Computed shear modulus and Debye temperature for crystals of four elements

Each row of the table is one of 9 crystals of four elements, and the columns give the shear modulus and Debye temperature. These values were obtained by calculation with PBE in the unnamed code.

```
crystal             shear modulus (GPa)  elastic Debye temperature (K)
KNaH2S2 (Pm)                          5                            217
Pd4Pt2Si2Ge (Amm2)                   43                            261
NbAlPb2O6 (Amm2)                     42                            323
ZnCdSn2O6 (R3)                       36                            332
Li4Zn4AsP3 (P-43m)                   48                            456
HfTiSi2Ge2 (F222)                    94                            461
Mg2HfSiO6 (R3)                       88                            600
Sc3AlInN5 (R3m)                     119                            712
Li2TaPO6 (R-3)                      125                            728
```

Of all the crystals listed, Li2TaPO6 has the highest Debye temperature and KNaH2S2 the lowest Debye temperature, with 728 K and 217 K. Sort the rows by Debye temperature and the shear modulus mostly climbs along with it, so a higher Debye temperature usually means a higher shear modulus. ZnCdSn2O6 and Pd4Pt2Si2Ge run against this tendency. ZnCdSn2O6 has the higher Debye temperature of the two (332 K and 261 K), while its shear modulus is lower (36 GPa and 43 GPa).